## Calculated mean nearest-neighbour distance, density and band gap of crystals that contain selenium

This table covers 8 crystals that contain selenium. Their mean nearest-neighbour distance, density and band gap were obtained from calculations with PW91 in SIESTA 5.4.2.

| crystal | mean nearest-neighbour distance (Å) | density (g/cm³) | band gap (eV) |
|---|---|---|---|
| Pb6SeS5 (P-6m2) | 2.945 | 6.1 | 1.4 |
| Sn2Te3Se (Pm) | 2.914 | 5.8 | 0.0 |
| ZnCdSe2 (R3m) | 2.546 | 5.2 | 0.7 |
| Cd4Se3S (R3m) | 2.639 | 5.2 | 0.6 |
| Cd5SeS4 (R3m) | 2.560 | 4.9 | 0.8 |
| AlAgSeS (I2_12_12_1) | 2.401 | 4.3 | 1.6 |
| Zn5SeS4 (R3m) | 2.358 | 4.3 | 1.6 |
| Mg3SeS2 (P3m1) | 2.502 | 2.4 | 2.7 |

The density is highest for Pb6SeS5, with 6.1 g/cm³, and lowest for Mg3SeS2, with 2.4 g/cm³. In most pairs of crystals, the one whose mean nearest-neighbour distance is larger also has the higher density. One departure from the trend concerns Mg3SeS2 and Zn5SeS4. The mean nearest-neighbour distance is 2.502 Å for Mg3SeS2 and 2.358 Å for Zn5SeS4, while the density is 2.4 g/cm³ and 4.3 g/cm³ respectively, so the density of Mg3SeS2 is lower.